# Calculated band gap and effective electron mass of crystals that contain niobium

This table gives the band gap and effective electron mass of 12 crystals that contain niobium as calculated with PBEsol in CP2K 2026.2. Structural relaxation was not part of these runs. It had been done before, with PBE. Mean atomic masses were worked out from the formulas and do not depend on the method of calculation.

```
crystal    structure  band gap (eV)  mean atomic mass (u)  electron mass (mₑ)
LaYNb2O8          C2           3.66                    45               1.296
LaLuNb2O8         C2           3.59                    52               1.406
LuNbO4          P2/c           3.28                    55               2.358
TaNbAl2O8         P2           3.28                    38               2.413
LiNb2HO6          R3           3.02                    29               1.673
Cs3NbO8        I-42m           2.71                    52               2.019
K3NbO8         I-42m           2.69                    28               2.248
KLiTaNbO6         R3           2.56                    42               0.846
NbAsO4          Pnna           2.34                    39               1.026
Y2TaNbO8       P-4m2           1.76                    48               0.460
NaLiNbPS6         R3           0.71                    35               1.200
Na2NbPS6          R3           0.53                    36               0.807
```

Crystals with a larger effective electron mass tend to have a larger band gap as well. K3NbO8 and LaYNb2O8 go against this tendency: K3NbO8 has the larger effective electron mass (2.248 mₑ against 1.296 mₑ), yet its band gap is smaller, 2.69 eV against 3.66 eV. In the effective electron mass column, the top value is found for TaNbAl2O8 and the bottom value for Y2TaNbO8, 2.413 mₑ and 0.460 mₑ respectively.